Below are 16 crystals that contain chromium. Their volume per atom and net spin moment per atom come from r2SCAN calculations carried out in VASP 6.6.1. The mean atomic mass was obtained from the chemical formula rather than from the calculations.

```
crystal                    volume per atom (Å³)  mean atomic mass (u)  net moment per atom (μB)
CrSbO3 (R3c)                              12.41                    44                       0.0
CrCo2Se4 (C2/m)                           17.62                    69                       0.6
MnCr2O4 (spinel)                          10.70                    32                       0.1
TaCrN2 (P3m1)                             11.90                    65                       0.4
NaCrO2 (C2/m)                             10.12                    27                       0.0
LaCrO3 (cubic perovskite)                 11.72                    48                       0.6
CrO2 (P4_2/mnm)                            9.50                    28                       0.7
TiCrCN (Cm)                                9.41                    31                       0.0
CrAsO4 (Cmcm)                             11.15                    32                       0.5
CrAgS2 (R3m)                              18.29                    56                       0.8
LaCrO3 (R-3c)                             11.74                    48                       0.0
YCrO3 (Pnma)                              10.99                    38                       0.6
NbCrO4 (Cmcm)                             12.55                    35                       0.5
CrPtO2 (C2/m)                             11.16                    70                       0.0
LaCrS3 (R-3c)                             20.29                    57                       0.0
Ta2NbCr3N6 (P31m)                         11.93                    58                       0.4
```

LaCrS3 has the largest volume per atom in the table, 20.29 Å³, and TiCrCN the smallest, 9.41 Å³. Comparing any two crystals, the one with the larger volume per atom usually has the higher mean atomic mass too. For NbCrO4 and CrPtO2, the volume per atom is 12.55 Å³ and 11.16 Å³, and the mean atomic mass is 35 u and 70 u. Here the crystal with the larger volume per atom has the lower mean atomic mass, against the tendency. With volumes per atom of 11.15 Å³ and 11.16 Å³, CrAsO4 and CrPtO2 are almost equal in this respect. Their mean atomic masses, 32 u and 70 u, are not.